Crystals of three elements: elastic constant C44, formation energy and Debye temperature

The table lists the elastic constant C44, formation energy and Debye temperature of 7 crystals of three elements, calculated with PET-OMAD-S in UPET.

```
crystal            C44 (GPa)  formation energy (eV/atom)  elastic Debye temperature (K)
Sc2GaN3 (P-3m1)         81.9                      -1.440                          671.9
InAg2Au (P3m1)          34.9                       0.011                          184.4
HgPbTe2 (R-3m)          11.6                      -0.192                          121.7
LaSiGe (P6_3/mmc)       48.7                      -0.640                          266.5
ZnHg3Se4 (P3m1)         13.9                      -0.296                          160.3
GaIn4As5 (I-4m2)        34.5                      -0.208                          237.6
Zn5Te2Se3 (R3m)         20.9                      -0.539                          240.0
```

A higher elastic constant C44 tends to go with a higher Debye temperature. Compare InAg2Au with Zn5Te2Se3: InAg2Au has the higher elastic constant C44 (34.9 GPa versus 20.9 GPa) but the lower Debye temperature (184.4 K versus 240.0 K). The Debye temperature ranges from 121.7 K for HgPbTe2 to 671.9 K for Sc2GaN3.